## Table of longitudinal speed of sound and Poisson's ratio for crystals of space group Cm that contain phosphorus

This table collects calculated values of longitudinal speed of sound and Poisson's ratio for 9 crystals of space group Cm that contain phosphorus. The calculations used PET-OMAD-S as implemented in UPET.

| crystal | longitudinal speed of sound (km/s) | Poisson's ratio |
|---|---|---|
| In4Sb3P | 3.598 | 0.3144 |
| In4SbAsP2 | 4.070 | 0.3011 |
| Ga3InBiSb2P | 3.669 | 0.2992 |
| Al2InAsP2 | 5.640 | 0.2902 |
| Al2GaIn3As3P3 | 4.880 | 0.2846 |
| Al4SbAsP2 | 5.943 | 0.2790 |
| AlGa4As3P2 | 5.222 | 0.2652 |
| Ga4SbAsP2 | 4.861 | 0.2588 |
| ScAl2B5P8 | 7.915 | 0.2527 |

Among these crystals, In4Sb3P reaches the highest Poisson's ratio. The crystal with the lowest Poisson's ratio is ScAl2B5P8. The Poisson's ratio mostly falls as the longitudinal speed of sound rises. Al2InAsP2 and Ga4SbAsP2 form an exception. The longitudinal speed of sound of Al2InAsP2 (5.640 km/s) is higher than that of Ga4SbAsP2 (4.861 km/s). Even so, the Poisson's ratio of Al2InAsP2 (0.2902) is higher than that of Ga4SbAsP2 (0.2588). For the 5 crystals that contain indium, the mean Poisson's ratio is 0.2979. It is 0.2639 for all other crystals.